# Calculated maximum gap near the Fermi level and change in volume per atom: point defects in crystals that contain oxygen

Calculations with HSE06 in the unnamed code gave maximum gap near the Fermi level and change in volume per atom for 15 point defects in crystals that contain oxygen. The table collects the results.

```
crystal   crystal structure                      defect  max. gap near the Fermi level (eV)  change in volume (%)
GaAgO2               Pna2_1   S-doped, cell of 32 atoms                                 1.4                  2.98
In2O3                  R-3c  Te-doped, cell of 40 atoms                                 1.6                  1.82
Ag2O3                  Fdd2                      25% In                                 1.7                 -2.06
SnO2                 rutile                      25% Pd                                 1.8                 -3.33
LiNbO2             P6_3/mmc  Se-doped, cell of 32 atoms                                 2.1                  8.17
ZrO2                 Pca2_1  Sb-doped, cell of 48 atoms                                 2.4                  0.66
Ta2O5                  Cmmm                    8.33% Bi                                 3.3                  1.10
BaTiO3                 P4mm                      25% Sr                                 3.4                 -2.05
HfO2                 Pca2_1                     12.5% H                                 3.4                 -0.66
SrTiO3               I4/mcm                    12.5% Bi                                 3.5                  0.76
CaSnO3                  R-3   S-doped, cell of 40 atoms                                 4.1                  2.83
SrO2                   Cmcm                    6.25% Ba                                 4.4                  1.31
BaZrO3     cubic perovskite   H-doped, cell of 40 atoms                                 4.7                  0.21
Ba3Nb2O8               R-3m                     12.5% S                                 5.1                 11.27
CaAl2O4              P2_1/m  Sr-doped, cell of 28 atoms                                 6.8                  1.89
```

No clear link between the change in volume per atom and the maximum gap near the Fermi level appears in these data.